A table of band gap and ionisation energy for films with (001) faces

Calculated band gap and ionisation energy are given for 12 films with (001) faces, using PBEsol as implemented in VASP.

| crystal | crystal structure | film | band gap (eV) | ionisation energy (eV) |
|---|---|---|---|---|
| SrCaPdO3(001) | – | 13 Å, Ca at the surface | 0.43 | 3.61 |
| KVSe2(001) | C2/c | 5.2 Å | 0.23 | 3.96 |
| KAgSiO3(001) | C2/c | 10.0 Å | 2.15 | 3.98 |
| MnF2(001) | rutile | 9.9 Å | 1.29 | 4.26 |
| GaN(001) | – | 8 Å, Ga at the surface | 0.31 | 4.72 |
| Si(001) | diamond | 9.5 Å, H-capped | 1.17 | 5.05 |
| ZnO(001) | rock salt | 19.2 Å | 0.77 | 5.16 |
| ZrO2(001) | – | 8 Å, Zr at the surface | 3.01 | 5.18 |
| PtI2(001) | P2_1/c | 10.2 Å | 0.55 | 5.73 |
| RbBr(001) | rock salt | 17.0 Å | 4.23 | 5.86 |
| KF(001) | – | 8 Å, K at the surface | 5.26 | 6.05 |
| SrF2(001) | Pnma | 14.8 Å | 6.22 | 7.23 |

Where the band gap is larger, the ionisation energy is usually higher too. Compared with PtI2(001), KAgSiO3(001) has a larger band gap (2.15 eV versus 0.55 eV) and yet a lower ionisation energy (3.98 eV versus 5.73 eV). Crystals that contain fluorine (3 in total) have a mean band gap of 4.26 eV, against 1.43 eV for the others.